Calculated formation energy, effective hole mass and Debye temperature for crystals of space group Cm that contain germanium

Below are the formation energy, effective hole mass and Debye temperature of 9 crystals of space group Cm that contain germanium. None of these values is measured: each was calculated with PBEsol, using VASP.

| crystal | formation energy (eV/atom) | hole mass (mₑ) | elastic Debye temperature (K) |
|---|---|---|---|
| Na4SiGeO6 | −2.1300 | 3.68 | 452.02 |
| Sc2SiGeO7 | −2.9525 | 3.02 | 573.97 |
| ZrHfGe2O8 | −2.6109 | 2.65 | 451.72 |
| Li4SiGeO6 | −2.3318 | 2.57 | 587.35 |
| In2SiGeO7 | −2.0323 | 1.96 | 448.28 |
| Si9Ge2Sn | 0.0497 | 0.17 | 482.97 |
| SiGe | 0.0102 | 0.14 | 449.78 |
| CsGeI2Br | −1.0889 | 0.11 | 127.37 |
| Cs2Ge2Br3Cl3 | −1.3267 | 0.08 | 164.49 |

The Debye temperature ranges from 127.37 K for CsGeI2Br to 587.35 K for Li4SiGeO6. The Debye temperature and the effective hole mass broadly move together. A crystal with a higher Debye temperature will usually have a larger effective hole mass, though not always. Li4SiGeO6 and Na4SiGeO6 go against this tendency. The Debye temperature is higher for Li4SiGeO6 (587.35 K) than for Na4SiGeO6 (452.02 K), whereas the effective hole mass of Li4SiGeO6, 2.57 mₑ, is smaller than that of Na4SiGeO6, 3.68 mₑ. Compare Na4SiGeO6 and In2SiGeO7. Their Debye temperatures are close, 452.02 K and 448.28 K, yet their effective hole masses are not: 3.68 mₑ for Na4SiGeO6 against 1.96 mₑ for In2SiGeO7. For the 6 crystals that contain silicon, the mean Debye temperature comes to 499.06 K. For all other crystals it is 247.86 K.